Band gap and lattice parameter a for a set of crystals of space group R3m that contain arsenic

The values in the table come from SG4 calculations in VASP 6.6.1 and give the band gap and lattice parameter a of 6 crystals of space group R3m that contain arsenic. We take the mean atomic mass directly from the formula rather than from the calculations.

```json
[
  {"crystal": "Ga2SbAs", "band gap (eV)": 0.000, "a (Å)": 4.1607, "mean atomic mass (u)": 84.0},
  {"crystal": "In2SbAs", "band gap (eV)": 0.000, "a (Å)": 4.4530, "mean atomic mass (u)": 106.6},
  {"crystal": "B2SbAs", "band gap (eV)": 0.513, "a (Å)": 3.5339, "mean atomic mass (u)": 54.6},
  {"crystal": "Al2SbAs", "band gap (eV)": 0.392, "a (Å)": 4.1759, "mean atomic mass (u)": 62.7},
  {"crystal": "AlInAsP", "band gap (eV)": 1.222, "a (Å)": 4.0811, "mean atomic mass (u)": 61.9},
  {"crystal": "Ga2In5As7", "band gap (eV)": 0.000, "a (Å)": 4.2157, "mean atomic mass (u)": 88.4}
]
```

The band gap and the mean atomic mass largely run against each other: a larger band gap usually comes with a lower mean atomic mass. AlInAsP and B2SbAs go against this tendency: AlInAsP has the larger band gap (1.222 eV against 0.513 eV), yet its mean atomic mass is higher (61.9 u against 54.6 u).